Calculated Debye temperature, density and estimated Vickers hardness for crystals that contain tin

We calculated the Debye temperature, density and estimated Vickers hardness of 12 crystals that contain tin with PET-OMAD-S in UPET, and the table collects the results.

```
crystal    structure  elastic Debye temperature (K)  density (g/cm³)  estimated Vickers hardness (GPa)
Si4Ge4SnC       Imm2                         390.19            4.456                                 7
Ge3Sn          P-4m2                         257.51            5.451                                 4
Si3Ge3Sn4       Imm2                         264.75            4.907                                 4
Si7Ge8Sn       P-4m2                         367.03            4.224                                 6
SiGe3Sn2          Cm                         265.04            5.179                                 4
SiGeSnN4          Cc                         530.18            5.479                                11
SnC3           P-4m2                         663.27            6.326                                18
Si5Sn3          C2/c                         314.57            4.137                                 5
Si4GeSn           Cm                         373.76            3.741                                 6
Si7SnC8        F-43m                         907.84            3.884                                22
GeSn4C3        P-43m                         353.88            6.469                                 8
SiGe9Sn2          Cm                         287.83            5.230                                 5
```

Among these crystals, Si4GeSn has the lowest density, 3.741 g/cm³, while that of GeSn4C3 is highest, 6.469 g/cm³. No clear link between Debye temperature and density can be seen in these values. Averaged over the 9 crystals that contain silicon, the density is 4.582 g/cm³. For the remaining crystals the mean is 6.082 g/cm³.